Values of distance to the site's neighbours and change in volume per atom for 9 point defects in crystals that contain nitrogen. They were calculated in SevenNet 0.13.0 with SevenNet-0+D3(BJ).

| crystal | crystal structure | defect | mean distance to neighbours (Å) | change in volume (%) |
|---|---|---|---|---|
| GaInN2 | R3m | 12.5% S | 2.3719 | 6.6 |
| AlN | wurtzite | 5.56% C, −0.5% biaxial strain in the (0001) plane | 1.9199 | 0.5 |
| Sc4AlN5 | R-3m | C-doped, cell of 40 atoms | 2.2327 | 0.6 |
| Si3Ge3N8 | Imm2 | Al-doped, cell of 28 atoms | 1.9681 | -0.4 |
| NaNO3 | R-3c | 8.33% F | 1.9941 | 1.6 |
| AlIn2N3 | P3m1 | C-doped, cell of 36 atoms | 2.1090 | 0.8 |
| Mg2SiGeN4 | Pc | Bi-doped, cell of 32 atoms | 2.1629 | 4.9 |
| Al4GaN5 | R3m | 5% O | 1.9880 | 0.8 |
| ScAlGaN3 | P3m1 | Pb-doped, cell of 24 atoms | 2.3167 | 2.8 |

Distance to the site's neighbours ranges from 1.9199 Å for AlN with 5.56% C to 2.3719 Å for GaInN2 with 12.5% S. The change in volume per atom follows the distance to the site's neighbours in most cases. A larger distance to the site's neighbours tends to mean a larger change in volume per atom. An example that breaks the trend is C-doped Sc4AlN5, whose distance to the site's neighbours of 2.2327 Å is larger than the 1.9941 Å of NaNO3 with 8.33% F, but whose change in volume per atom of 0.6 % is smaller than the 1.6 % of NaNO3 with 8.33% F. The 3 crystals that contain gallium have a mean distance to the site's neighbours of 2.2255 Å. The others have a mean distance to the site's neighbours of 2.0644 Å.